# Calculated mean nearest-neighbour distance and net spin moment per atom of films that contain arsenic

I used the unnamed code with PBEsol to calculate the mean nearest-neighbour distance and net spin moment per atom of 16 films that contain arsenic. The table collects the results.

```
crystal           crystal structure                     film  mean nearest-neighbour distance (Å)  net moment per atom (μB)
EuMnCoAs2(100)                I-4m2                    5.9 Å                                2.436                       2.0
Mn3As2(010)                    C2/m                    3.5 Å                                2.374                       1.6
EuCd2As2(0001)                P-3m1                   21.3 Å                                2.747                       1.4
VCr2As2I2(001)                 C2/m                    6.1 Å                                2.567                       1.3
Fe2As(001)                   P4/nmm                   11.5 Å                                2.383                       1.1
Mn4AsP3(100)                      –  10 Å, As at the surface                                2.279                       0.9
MnCrAs2(010)                 Pmc2_1                   18.2 Å                                2.351                       0.9
Ba3Mn6As2P4(101)                  –  11 Å, As at the surface                                2.444                       0.7
Co2As2O7(110)                  C2/m                   14.9 Å                                1.768                       0.5
LaYMn2As2(100)                    –    8 Å, Y at the surface                                2.502                       0.5
CeNiAs(11-20)              P6_3/mmc                    8.1 Å                                2.496                       0.3
Fe2Sb3As(010)                     –  13 Å, As at the surface                                2.431                       0.2
CeYAsN(11-20)                     –    8 Å, Y at the surface                                2.376                       0.2
Zn2CuAs2O8(001)                 P-1                    6.3 Å                                1.752                       0.1
Th2Co3NiAs4(100)                  –   8 Å, Ni at the surface                                2.417                       0.0
Th2Co3RuAs4(100)                  –   8 Å, Ru at the surface                                2.433                       0.0
```

The net spin moment per atom of EuMnCoAs2(100) is 2.0 μB and that of Fe2Sb3As(010) is 0.2 μB, although the mean nearest-neighbour distance of the two hardly differs (2.436 Å and 2.431 Å). Knowing the mean nearest-neighbour distance of a crystal in this table tells little about its net spin moment per atom. Separating out the 6 crystals that contain manganese gives a mean net spin moment per atom of 1.1 μB for them and 0.5 μB for the rest.